**Calculated surface energy relative to the bulk and H2, electron affinity and band gap of films with (110) faces**

This table covers 6 films with (110) faces. Its columns give the surface energy relative to the bulk and H2, electron affinity and band gap, computed with LDA using CP2K 2026.2.

| crystal | crystal structure | film | surface energy against bulk and H2 (J/m²) | electron affinity (eV) | band gap (eV) |
|---|---|---|---|---|---|
| Sn(110) | diamond | 9.2 Å, H-capped | 0.3 | 3.7 | 0.81 |
| GeSn(110) | zinc blende | 8.6 Å, H-capped | 0.3 | 3.4 | 0.89 |
| SiGe2Sn(110) | I-42d | 6.3 Å, H-capped | 0.2 | 3.1 | 1.45 |
| SiGe(110) | zinc blende | 11.8 Å, H-capped | 0.1 | 3.3 | 0.94 |
| Ge(110) | Ia-3 | 4.9 Å, H-capped | 0.1 | 3.0 | 1.56 |
| Si(110) | diamond | 5.8 Å, H-capped | 0.0 | 3.4 | 1.46 |

Now compare the surface energy relative to the bulk and H2 with the band gap. Crystals whose surface energy relative to the bulk and H2 is higher mostly have a smaller band gap. This is a tendency, not a strict rule. SiGe2Sn(110) and SiGe(110) break the pattern. The surface energy relative to the bulk and H2 of SiGe2Sn(110) is higher: 0.2 J/m² against 0.1 J/m². But its band gap is larger: 1.45 eV against 0.94 eV. Now split the table. 3 crystals contain tin. Their mean surface energy relative to the bulk and H2 is 0.3 J/m². The others average 0.1 J/m².